## Films with (010) faces that contain nitrogen: band gap, electron affinity and ionisation energy

Calculated band gap, electron affinity and ionisation energy are given for 6 films with (010) faces that contain nitrogen. The calculations used optB88-vdW and were run in SIESTA. The crystal structures had been relaxed with PBE before these calculations.

| crystal | crystal structure | film | band gap (eV) | electron affinity (eV) | ionisation energy (eV) |
|---|---|---|---|---|---|
| Lu2In3N5(010) | Immm | 9.5 Å | 0.19 | 3.9 | 4.140 |
| AlGa2As2N(010) | Imm2 | 7.7 Å | 0.21 | 4.3 | 4.547 |
| ScAlGaN3(010) | Imm2 | 4.4 Å | 1.92 | 2.6 | 4.570 |
| MgSiN2(010) | Pna2_1 | 13.0 Å | 3.06 | 2.5 | 5.575 |
| Sc3InN4(010) | C2/m | 6.5 Å | 0.96 | 3.2 | 4.164 |
| Y2ScInN4(010) | Cm | 8.4 Å | 0.84 | 2.5 | 3.343 |

MgSiN2(010) has the largest band gap in this set (3.06 eV). The smallest value is that of Lu2In3N5(010) (0.19 eV). The band gap and the ionisation energy broadly rise together: a larger band gap usually comes with a higher ionisation energy.

A counterexample is Sc3InN4(010) against AlGa2As2N(010): its band gap is larger (0.96 eV against 0.21 eV), but its ionisation energy of 4.164 eV is lower than the 4.547 eV of AlGa2As2N(010). Averaged over the 3 crystals that contain indium, the band gap is 0.66 eV, against 1.73 eV for the remaining crystals.